# Net spin moments per atom of crystals of space group Pmmm

We calculated the net spin moments per atom of 9 crystals of space group Pmmm with SCAN, running the calculations in VASP. The table gathers the results. The structures used here were relaxed beforehand with r2SCAN, another method. The mean atomic mass was not calculated in the usual sense. You can get it from the formula alone.

```json
[
  {"crystal": "Ti2TaRuO8", "net moment per atom (μB)": 0.09, "mean atomic mass (u)": 42.15},
  {"crystal": "TiTaO4", "net moment per atom (μB)": 0.10, "mean atomic mass (u)": 48.80},
  {"crystal": "Ti2TaNbO8", "net moment per atom (μB)": 0.14, "mean atomic mass (u)": 41.47},
  {"crystal": "Ti2TaVO8", "net moment per atom (μB)": 0.16, "mean atomic mass (u)": 37.97},
  {"crystal": "TaVO4", "net moment per atom (μB)": 0.31, "mean atomic mass (u)": 49.31},
  {"crystal": "CoPdPtW", "net moment per atom (μB)": 0.52, "mean atomic mass (u)": 136.07},
  {"crystal": "CoPdPtRu", "net moment per atom (μB)": 1.21, "mean atomic mass (u)": 115.38},
  {"crystal": "FeCoPdPt", "net moment per atom (μB)": 1.51, "mean atomic mass (u)": 104.07},
  {"crystal": "MnCoPdPt", "net moment per atom (μB)": 1.66, "mean atomic mass (u)": 103.84}
]
```

The largest net spin moment per atom belongs to MnCoPdPt (1.66 μB), the smallest to Ti2TaRuO8 (0.09 μB). Sort the rows by net spin moment per atom and the mean atomic mass mostly climbs along with it, so a larger net spin moment per atom usually means a higher mean atomic mass.

The trend breaks for MnCoPdPt and CoPdPtW: MnCoPdPt has a larger net spin moment per atom (1.66 μB, against 0.52 μB for CoPdPtW), but the mean atomic mass of MnCoPdPt is lower, at 103.84 u against 136.07 u. A mean net spin moment per atom of 0.16 μB for the 5 crystals that contain oxygen stands against 1.23 μB for all the others.